Electron affinity and minimum direct gap of films with (11-20) faces that contain oxygen

In this experiment 8 films with (11-20) faces that contain oxygen were calculated with PBE in Quantum ESPRESSO, and their electron affinity and minimum direct gap are set out below.

```json
[
  {"crystal": "Y2O3(11-20)", "crystal structure": "P-3m1", "film": "5.5 Å", "electron affinity (eV)": 1.72, "minimum direct gap (eV)": 2.2},
  {"crystal": "LuYO3(11-20)", "crystal structure": "P3m1", "film": "7.2 Å", "electron affinity (eV)": 1.74, "minimum direct gap (eV)": 2.9},
  {"crystal": "YScO3(11-20)", "crystal structure": "P3m1", "film": "3.5 Å", "electron affinity (eV)": 1.90, "minimum direct gap (eV)": 3.4},
  {"crystal": "Mg2ZnCdO4(11-20)", "crystal structure": "R3m", "film": "4.7 Å", "electron affinity (eV)": 4.08, "minimum direct gap (eV)": 1.2},
  {"crystal": "MgZnCdO3(11-20)", "crystal structure": "P3m1", "film": "6.3 Å", "electron affinity (eV)": 4.20, "minimum direct gap (eV)": 1.0},
  {"crystal": "ZnCdO2(11-20)", "crystal structure": "P3m1", "film": "3.4 Å", "electron affinity (eV)": 4.41, "minimum direct gap (eV)": 1.5},
  {"crystal": "Zn3CdO4(11-20)", "crystal structure": "P3m1", "film": "5.0 Å", "electron affinity (eV)": 4.60, "minimum direct gap (eV)": 1.3},
  {"crystal": "TeO3(11-20)", "crystal structure": "R-3c", "film": "5.1 Å", "electron affinity (eV)": 7.81, "minimum direct gap (eV)": 0.9}
]
```

The electron affinity and the minimum direct gap broadly run against each other: crystals whose electron affinity is larger mostly have a smaller minimum direct gap. A departure from this is found for YScO3(11-20) and Y2O3(11-20). Although the electron affinity of YScO3(11-20) is larger (1.90 eV versus 1.72 eV), its minimum direct gap is larger (3.4 eV versus 2.2 eV). The same holds for ZnCdO2(11-20) relative to Mg2ZnCdO4(11-20). Its electron affinity is larger (4.41 eV against 4.08 eV), while its minimum direct gap is larger (1.5 eV against 1.2 eV). The largest minimum direct gap belongs to YScO3(11-20) (3.4 eV) and the smallest to TeO3(11-20) (0.9 eV). Averaged over the 3 crystals that contain yttrium, the minimum direct gap is 2.8 eV, against 1.2 eV for the others.